# Calculated density of states near the Fermi level and Fermi velocity for crystals that contain copper

This table lists the density of states near the Fermi level and Fermi velocity of 11 crystals that contain copper. The values were calculated with PW91 in GPAW. The crystal structures had been relaxed with PBE before these calculations. The mean atomic mass column was not calculated. It comes from the formula of each crystal.

\begin{tabular}{lrrr}
\hline
crystal & DOS within 0.2 eV of the Fermi level (states/eV per atom) & mean Fermi velocity (×10⁵ m/s) & mean atomic mass (u) \\
\hline
In2Cu (CdI2 type) & 0.35 & 11.05 & 97.7 \\
CdCuS2 (R3m) & 0.60 & 3.64 & 60.0 \\
InCuO2 (P4mm) & 0.37 & 4.87 & 52.6 \\
AlCoNiCu (F-43m) & 1.26 & 2.30 & 52.0 \\
CoCuPd (P3m1) & 1.05 & 3.12 & 76.3 \\
Ga2Cu (CdI2 type) & 0.29 & 10.71 & 67.7 \\
MnFeNiCu (Pmmm) & 0.95 & 3.11 & 58.3 \\
ZrCdCu2 (Heusler) & 0.35 & 5.31 & 82.7 \\
TaCu (P4/mmm) & 0.86 & 5.05 & 122.2 \\
NiCu2Pt (P3m1) & 0.98 & 3.24 & 95.2 \\
Al2Cu (CdI2 type) & 0.26 & 9.71 & 39.2 \\
\hline
\end{tabular}

The table spans values of the Fermi velocity from 2.30 ×10⁵ m/s to 11.05 ×10⁵ m/s. The top value is found for In2Cu. The bottom value is found for AlCoNiCu. In most cases, a higher density of states near the Fermi level goes with a lower Fermi velocity. One exception can be seen when In2Cu is compared with Al2Cu. In2Cu has the higher density of states near the Fermi level, 0.35 states/eV per atom against 0.26 states/eV per atom. But its Fermi velocity is higher, 11.05 ×10⁵ m/s against 9.71 ×10⁵ m/s. The 3 crystals that contain nickel have a mean Fermi velocity of 2.88 ×10⁵ m/s. The other crystals have a mean Fermi velocity of 6.68 ×10⁵ m/s. The crystals Al2Cu 9.71 ×10⁵ m/s, Ga2Cu 10.71 ×10⁵ m/s, In2Cu 11.05 ×10⁵ m/s differ in only one element. This element moves down the group, and the Fermi velocity increases each time.